For 7 crystals that contain magnesium, the mean nearest-neighbour distance, band gap and density were calculated with r2SCAN using the unnamed code. The results are collected in the following table.

```
crystal            mean nearest-neighbour distance (Å)  band gap (eV)  density (g/cm³)
Mg2ZnCd2S5 (Imm2)                               2.4399           2.52            3.596
MgZn3O4 (Pm)                                    1.9674           1.80            5.001
MgSn3 (P6_3/mmc)                                3.2410           0.00            6.211
MgZnGeSnO6 (R3)                                 1.9471           3.14            5.914
Mg5CdTe6 (Pm)                                   2.8016           2.54            4.063
Mg2SnS3 (P-3m1)                                 2.6743           1.26            3.638
Mg2AgAu (Heusler)                               2.8401           0.00            8.320
```

As a rule, though not without exceptions, a larger mean nearest-neighbour distance is accompanied by a smaller band gap. Against this tendency, Mg5CdTe6 has a larger mean nearest-neighbour distance than MgZn3O4 (2.8016 Å and 1.9674 Å) but a larger band gap (2.54 eV and 1.80 eV). The crystals Mg5CdTe6 and Mg2AgAu have nearly the same mean nearest-neighbour distance (2.8016 Å and 2.8401 Å) but clearly different values of band gap (2.54 eV and 0.00 eV). Among the entries, MgSn3 has the largest mean nearest-neighbour distance, at 3.2410 Å, and MgZnGeSnO6 has the smallest mean nearest-neighbour distance, at 1.9471 Å.